**Calculated ionisation energy, electron affinity and band gap of films that contain silicon**

The following table holds the ionisation energy, electron affinity and band gap of 17 films that contain silicon. All values come from calculations with PBE in CP2K.

| crystal | crystal structure | film | ionisation energy (eV) | electron affinity (eV) | band gap (eV) |
|---|---|---|---|---|---|
| TaSi2BiO8(100) | I-4m2 | 10.3 Å | 6.72 | 4.2 | 2.5 |
| SrCaAl4Si4(11-20) | – | 8 Å, Ca at the surface | 4.14 | 3.6 | 0.6 |
| SnGeSiC(11-20) | P3m1 | 7.5 Å | 4.53 | 4.4 | 0.2 |
| TiSiO4(010) | Cmmm | 12.7 Å | 7.77 | 6.7 | 1.1 |
| Si7Te2S12(110) | – | 14 Å, Te at the surface | 5.72 | 4.1 | 1.7 |
| Si2Ge3Sn(100) | I-4m2 | 6.1 Å, H-capped | 4.23 | 3.2 | 1.1 |
| Si5Se2O8(001) | – | 9 Å, Se at the surface | 6.31 | 3.5 | 2.8 |
| SiGe3(10-10) | P6_3mc | 13.9 Å, H-capped | 4.35 | 3.7 | 0.6 |
| LaTaSi2O8(100) | I-4m2 | 6.9 Å | 7.27 | 4.2 | 3.0 |
| Si3Pb2C5(100) | C2 | 11.2 Å | 4.00 | 3.1 | 0.9 |
| K2Si2Pb2O7(10-10) | P-3 | 9.9 Å | 4.50 | 1.4 | 3.1 |
| ZnSiN2(11-20) | P3m1 | 9.2 Å | 5.24 | 4.1 | 1.2 |
| Si3Ge(001) | P2/m | 6.8 Å, H-capped | 4.69 | 3.5 | 1.2 |
| Si4Ge(100) | C2/m | 11.3 Å, H-capped | 4.73 | 3.5 | 1.2 |
| SiGeO4(001) | P2_1/c | 4.7 Å | 7.31 | 5.8 | 1.5 |
| Si5Ge(100) | Imm2 | 5.8 Å, H-capped | 4.70 | 3.2 | 1.5 |
| SrAl2Si2(11-20) | – | 8 Å, Sr at the surface | 3.74 | 3.2 | 0.5 |

The ionisation energy is highest for TiSiO4(010), at 7.77 eV, and lowest for SrAl2Si2(11-20), at 3.74 eV. The table shows a tendency for the ionisation energy to increase with the electron affinity. SnGeSiC(11-20) departs from this tendency. Its electron affinity is larger than that of Si5Se2O8(001) (4.4 eV against 3.5 eV), but its ionisation energy is lower (4.53 eV against 6.31 eV). SrCaAl4Si4(11-20) and Si5Ge(100) contradict the tendency too. The electron affinity is 3.6 eV for SrCaAl4Si4(11-20) and 3.2 eV for Si5Ge(100), so SrCaAl4Si4(11-20) has the larger electron affinity, yet the ionisation energy of SrCaAl4Si4(11-20), at 4.14 eV, is lower than the value of 4.70 eV for Si5Ge(100). Averaging over the 6 crystals that contain oxygen, we obtain an ionisation energy of 6.65 eV. The remaining crystals average 4.55 eV.